# Crystals that contain silver and their density, mean nearest-neighbour distance and density of states near the Fermi level

The table lists the density, mean nearest-neighbour distance and density of states near the Fermi level of 17 crystals that contain silver, as calculated with r2SCAN in VASP 6.6.1.

```
crystal            density (g/cm³)  mean nearest-neighbour distance (Å)  DOS within 0.2 eV of the Fermi level (states/eV per atom)
AgAu2Ge (Amm2)                13.5                               2.8515                                                       0.33
TlAgS2 (I-4m2)                 7.0                               2.6219                                                       0.75
NiAg2 (Immm)                  10.2                               2.7058                                                       0.62
Ni3Ag3Sn2 (P-6m2)              9.8                               2.7095                                                       0.58
Mg2Cd3Ag3 (P-6m2)              7.8                               2.9587                                                       0.30
AlCuAgPd (F-43m)               8.9                               2.6479                                                       0.31
Cu2AgPt (I4/mmm)              12.9                               2.6386                                                       0.26
Ag2AuBi2 (Cmce)               11.7                               2.9270                                                       0.42
Ag2AuSb (P-6m2)               11.1                               2.9080                                                       0.33
Al2NiAg (Heusler)              6.6                               2.6179                                                       0.22
Al5Ag (C2/m)                   4.2                               2.8082                                                       0.34
Co6NiAg (P-6m2)                9.4                               2.4668                                                       0.57
In3Ag3Sn2 (Pmm2)               8.1                               2.9044                                                       0.35
InAgSe2 (R3m)                  5.6                               2.5821                                                       0.16
Cd3Ag2Sn (C2/m)                9.0                               2.9885                                                       0.31
Ag3Ru7 (P-6m2)                11.7                               2.6487                                                       0.67
Ag3Sn4 (Amm2)                  8.2                               2.9740                                                       0.34
```

The density shows no clear dependence on the density of states near the Fermi level among these crystals. The mean density is 12.1 g/cm³ among the 3 crystals that contain gold and 8.5 g/cm³ among the others. The highest density in the table is found for AgAu2Ge (13.5 g/cm³), the lowest for Al5Ag (4.2 g/cm³).